# Calculated density of states near the Fermi level and mean nearest-neighbour distance for crystals of space group P6_3/mmc that contain germanium

The table below lists density of states near the Fermi level and mean nearest-neighbour distance for 12 crystals of space group P6_3/mmc that contain germanium, all calculated with PBEsol in Quantum ESPRESSO 7.5.

```
crystal  DOS within 0.2 eV of the Fermi level (states/eV per atom)  mean nearest-neighbour distance (Å)
IrSiGe                                                        0.76                               2.5750
NiRuGe                                                        0.83                               2.4495
PdIrGe                                                        0.54                               2.5513
SiGe2                                                         0.40                               2.7003
Pt2Ge                                                         0.54                               2.5641
Ca2Ge                                                         0.09                               3.0807
PdGe                                                          0.56                               2.4533
Pd2Ge                                                         0.51                               2.5704
TiGe                                                          0.26                               2.5012
MnCoGe                                                        0.77                               2.3866
Au2Ge                                                         0.29                               2.7284
IrRuGe                                                        0.67                               2.5253
```

NiRuGe comes out on top for density of states near the Fermi level with 0.83 states/eV per atom, while Ca2Ge sits at the bottom with 0.09 states/eV per atom. In most cases a larger mean nearest-neighbour distance goes along with a lower density of states near the Fermi level. The trend breaks for IrSiGe and TiGe. With 2.5750 Å against 2.5012 Å, the mean nearest-neighbour distance of IrSiGe is larger, while its density of states near the Fermi level of 0.76 states/eV per atom is higher than the 0.26 states/eV per atom of TiGe.